# Crystals that contain boron: volume per atom and net spin moment per atom

We ran PBE in VASP 6.6.1 on 11 crystals that contain boron. What came out is the volume per atom and net spin moment per atom you see in the table. The mean atomic mass is here for reference. It's fixed by the formula, not computed.

| crystal | volume per atom (Å³) | mean atomic mass (u) | net moment per atom (μB) |
|---|---|---|---|
| LaDyRu6B4 (P6/mmm) | 13.5 | 79 | 0.419 |
| Co4Ni2Mo6B (Fd-3m) | 12.5 | 72 | 0.000 |
| NaNi3B (P6/mmm) | 11.6 | 42 | 0.000 |
| V6Co6B (Fd-3m) | 11.5 | 52 | 0.000 |
| Mn2Os5B4 (Pbam) | 11.4 | 100 | 0.707 |
| Cr4Co2B (Fd-3m) | 10.8 | 48 | 0.196 |
| Li2Fe3B2 (Pbam) | 9.4 | 29 | 0.501 |
| YMnB3C (Pbam) | 9.2 | 31 | 0.153 |
| Fe2NiOsB4 (Pm) | 8.6 | 50 | 0.288 |
| Ti3CoB8 (P6/mmm) | 8.2 | 24 | 0.000 |
| FeNi2B3 (C2/m) | 8.0 | 34 | 0.115 |

For the volume per atom, the two ends are LaDyRu6B4 at 13.5 Å³ and FeNi2B3 at 8.0 Å³. Now compare the mean atomic mass with the volume per atom. A higher mean atomic mass mostly comes with a larger volume per atom. Here's an exception. The mean atomic mass of Mn2Os5B4, 100 u, is higher than the 72 u of Co4Ni2Mo6B. Even so, the volume per atom of Mn2Os5B4 is smaller: 11.4 Å³, where Co4Ni2Mo6B has 12.5 Å³. One more case is Fe2NiOsB4 against NaNi3B. The mean atomic mass goes 50 u for Fe2NiOsB4 and 42 u for NaNi3B. The volume per atom goes 8.6 Å³ for Fe2NiOsB4 and 11.6 Å³ for NaNi3B. So Fe2NiOsB4 has the higher mean atomic mass, but its volume per atom is smaller. Mean volume per atom: 8.7 Å³ for the 3 crystals that contain iron, 11.1 Å³ for the others.